For 7 crystals of space group P-3m1 that contain oxygen, the net spin moment per atom and density of states near the Fermi level were calculated with PBE using CP2K, and the results are given below. All structures used here had first been relaxed with PBEsol.

```
crystal    net moment per atom (μB)  DOS within 0.2 eV of the Fermi level (states/eV per atom)
ZnCu2SiO4                      0.00                                                       0.36
ScMn2InO6                      0.78                                                       0.15
LaYV2O6                        0.39                                                       0.41
CdCu2SnO4                      0.00                                                       0.59
Hf2VO6                         0.11                                                       0.30
LuScMn2O6                      0.79                                                       0.12
ZnCu2SnO4                      0.00                                                       0.62
```

On average, the net spin moment per atom is 0.00 μB for the 3 crystals that contain copper and 0.52 μB for the rest. As a tendency, the density of states near the Fermi level decreases as the net spin moment per atom increases, so crystals with a larger net spin moment per atom mostly show a lower density of states near the Fermi level. LaYV2O6 goes against this tendency: its net spin moment per atom is larger than that of ZnCu2SiO4 (0.39 μB against 0.00 μB), yet its density of states near the Fermi level is higher (0.41 states/eV per atom against 0.36 states/eV per atom).